For 10 crystals of space group P-4m2 that contain selenium the table gives lattice parameter a and density, each value calculated at the SevenNet-l3i5 level with SevenNet 0.13.0.

| crystal | a (Å) | density (g/cm³) |
|---|---|---|
| Zr3HfSe8 | 4.6496 | 6.176 |
| ZrSnSe4 | 4.6398 | 5.698 |
| Cd2TeSe | 4.5375 | 5.418 |
| In3AgAs2Se2 | 4.3483 | 5.378 |
| Sc3AgAs2Se2 | 4.3261 | 3.978 |
| MgMnSe2 | 4.1926 | 3.707 |
| Mg2SeS | 4.1360 | 2.653 |
| Zn4TeSeS2 | 4.0293 | 4.739 |
| Zn2SeS | 3.9572 | 4.580 |
| Be2TeSe | 3.8380 | 4.620 |

Zr3HfSe8 comes out with the highest density in the table, 6.176 g/cm³, while Mg2SeS has the lowest, 2.653 g/cm³. The lattice parameter a and the density go the same way on the whole, in that the larger the one, the higher the other, as a rule rather than without fail.

Compare Sc3AgAs2Se2 with Zn4TeSeS2. The lattice parameter a is larger for Sc3AgAs2Se2 (4.3261 Å against 4.0293 Å), but the density of Sc3AgAs2Se2 is lower (3.978 g/cm³ against 4.739 g/cm³). We see the same kind of exception again with MgMnSe2 and Be2TeSe. Here MgMnSe2 has the larger lattice parameter a, 4.1926 Å against 3.8380 Å for Be2TeSe, so you might expect its density to follow, but the density of MgMnSe2 is lower, at 3.707 g/cm³ compared with 4.620 g/cm³.